# The minimum direct gaps of crystals of space group R-3c from calculation

Below are the minimum direct gaps of 11 crystals of space group R-3c. They were calculated, not measured. The method was HSE06@PBE, and the program was GPAW 26.7.0. The geometries come from a prior relaxation with PBEsol. The mean atomic mass is not a result of the calculations. It follows from the formula.

| crystal | mean atomic mass (u) | minimum direct gap (eV) |
|---|---|---|
| GaBr3 | 77.4 | 1.59 |
| GaCl3 | 44.0 | 2.93 |
| IrF3 | 62.3 | 3.10 |
| Ba4PtO6 | 76.4 | 3.53 |
| TaAgO3 | 67.4 | 3.87 |
| Sr4PtO6 | 58.3 | 3.96 |
| Ca4PtO6 | 41.0 | 4.20 |
| AlCl3 | 33.3 | 4.79 |
| AlGaO3 | 28.9 | 4.80 |
| NaNO3 | 17.0 | 5.48 |
| Al2O3 | 20.4 | 7.98 |

The table shows a tendency. A higher mean atomic mass usually comes with a smaller minimum direct gap. TaAgO3 and GaCl3 go against this tendency. TaAgO3 has the higher mean atomic mass, 67.4 u against 44.0 u. Yet its minimum direct gap is larger, 3.87 eV against 2.93 eV. The series Ca4PtO6 4.20 eV, Sr4PtO6 3.96 eV, Ba4PtO6 3.53 eV follows one group of the periodic table downward. Each step lowers the minimum direct gap.